The table lists density of states near the Fermi level, change in volume per atom and distance to the site's neighbours for 6 point defects in crystals that contain barium. All values were calculated with LDA in the unnamed plane-wave code.

```json
[
  {"crystal": "BaGe", "crystal structure": "Cmcm", "defect": "K-doped, cell of 32 atoms", "DOS within 0.4 eV of the Fermi level (states/eV per atom)": 0.4, "change in volume (%)": -0.122, "mean distance to neighbours (Å)": 3.766},
  {"crystal": "BaGa6Ir", "crystal structure": "P4/mmm", "defect": "K-doped, cell of 32 atoms", "DOS within 0.4 eV of the Fermi level (states/eV per atom)": 0.4, "change in volume (%)": -0.346, "mean distance to neighbours (Å)": 3.380},
  {"crystal": "BaPtP", "crystal structure": "P2_13", "defect": "As-doped, cell of 48 atoms", "DOS within 0.4 eV of the Fermi level (states/eV per atom)": 0.4, "change in volume (%)": 0.559, "mean distance to neighbours (Å)": 2.455},
  {"crystal": "Ba2IrO4", "crystal structure": "I4/mmm", "defect": "P-doped, cell of 35 atoms", "DOS within 0.4 eV of the Fermi level (states/eV per atom)": 0.5, "change in volume (%)": 3.154, "mean distance to neighbours (Å)": 2.214},
  {"crystal": "BaSrNb2O6", "crystal structure": "Fm-3m", "defect": "In-doped, cell of 30 atoms", "DOS within 0.4 eV of the Fermi level (states/eV per atom)": 0.2, "change in volume (%)": 1.421, "mean distance to neighbours (Å)": 2.088},
  {"crystal": "Ba2CuHgO4", "crystal structure": "P4/mmm", "defect": "Au-doped, cell of 32 atoms", "DOS within 0.4 eV of the Fermi level (states/eV per atom)": 0.1, "change in volume (%)": 2.915, "mean distance to neighbours (Å)": 2.002}
]
```

Distance to the site's neighbours ranges from 2.002 Å for Au-doped Ba2CuHgO4 up to 3.766 Å for K-doped BaGe. On the whole, distance to the site's neighbours runs against change in volume per atom: where the change in volume per atom is larger, the distance to the site's neighbours tends to be smaller. Compare K-doped BaGe with K-doped BaGa6Ir. K-doped BaGe has the larger change in volume per atom, -0.122 % against -0.346 %, and still its distance to the site's neighbours of 3.766 Å is larger than the 3.380 Å of K-doped BaGa6Ir. Split by whether they contain oxygen, the crystals differ in mean distance to the site's neighbours: 2.101 Å for those 3, 3.200 Å for the others.